PET-OMat-S calculations in UPET give the mean nearest-neighbour distance and density of the 13 crystals of space group P4/mmm that contain ruthenium listed here.

```
crystal	mean nearest-neighbour distance (Å)	density (g/cm³)
NbAlRu6	2.69	10.5
CuRu	2.58	10.5
TiGaRu2	2.64	9.4
Ba2VRuO6	2.15	6.7
TaAlRu2	2.67	11.5
Fe2PdRu	2.59	9.7
Co4NiRuGe4	2.50	9.2
Sr2TiRuO6	2.13	5.7
Fe2NiRu	2.51	9.1
La2AlRuO6	2.08	7.0
TaRuC2	2.20	11.9
Ta2NbRu3	2.71	13.0
Fe2PtRu	2.63	12.9
```

The largest mean nearest-neighbour distance in the table belongs to Ta2NbRu3, 2.71 Å, the smallest to La2AlRuO6, 2.08 Å. Mean nearest-neighbour distance and density tend to rise together, with a larger mean nearest-neighbour distance mostly paired with a higher density. Against this tendency, TiGaRu2 has a larger mean nearest-neighbour distance than TaRuC2 (2.64 Å against 2.20 Å) and yet a lower density (9.4 g/cm³ against 11.9 g/cm³). In the series Fe2NiRu 2.51 Å, Fe2PdRu 2.59 Å, Fe2PtRu 2.63 Å, one element moves down its group and the mean nearest-neighbour distance rises at each step. The mean nearest-neighbour distance hardly differs between TiGaRu2 (2.64 Å) and Fe2PtRu (2.63 Å), while the density does (9.4 g/cm³ against 12.9 g/cm³). Such calculations leave open whether all of these crystals can be made. Several exist only on paper.